Computed band gap, volume per atom and effective electron mass of selected crystals that contain carbon

The 13 crystals that contain carbon in the following table were each treated with r2SCAN+D4 in the unnamed code, and the table shows the calculated band gap, volume per atom and effective electron mass.

| crystal | structure | band gap (eV) | volume per atom (Å³) | electron mass (mₑ) |
|---|---|---|---|---|
| HC5SIO | P2_1/c | 1.16 | 16.34 | 2.749 |
| HgH4C3Br2N | P-1 | 2.81 | 15.43 | 1.467 |
| TeH8C13 | P2/c | 2.28 | 11.50 | 6.619 |
| LiH3CO3 | Pna2_1 | 5.88 | 9.28 | 2.985 |
| H8SeC13 | P2/c | 2.50 | 10.75 | 2.379 |
| LiH3Se3C | Pna2_1 | 2.24 | 21.21 | 4.458 |
| H3SeC4 | P2_1/c | 2.51 | 12.17 | 2.335 |
| HgH4C3NCl2 | P-1 | 2.97 | 13.87 | 1.932 |
| As2H2C9S2Cl2 | P-1 | 0.93 | 16.08 | 3.111 |
| H4CSN2 | P2_1/c | 4.69 | 11.57 | 1.076 |
| H4CSN2 | Pnma | 3.70 | 10.56 | 1.455 |
| H3C4O | P2_1/c | 2.97 | 9.97 | 2.901 |
| SeC2S2N2 | Pnma | 2.38 | 19.40 | 0.787 |

As the volume per atom becomes larger, the band gap mostly becomes smaller, with some exceptions. Compare HgH4C3Br2N with TeH8C13: HgH4C3Br2N has the larger volume per atom (15.43 Å³ against 11.50 Å³) but the larger band gap (2.81 eV against 2.28 eV). Comparing HgH4C3NCl2 with H8SeC13 gives another counter-example: the volume per atom of HgH4C3NCl2 is 13.87 Å³ and that of H8SeC13 is 10.75 Å³, so HgH4C3NCl2 has the larger volume per atom, but its band gap is larger, at 2.97 eV against 2.50 eV. The largest band gap here is that of LiH3CO3, 5.88 eV, and the smallest is found for As2H2C9S2Cl2, 0.93 eV.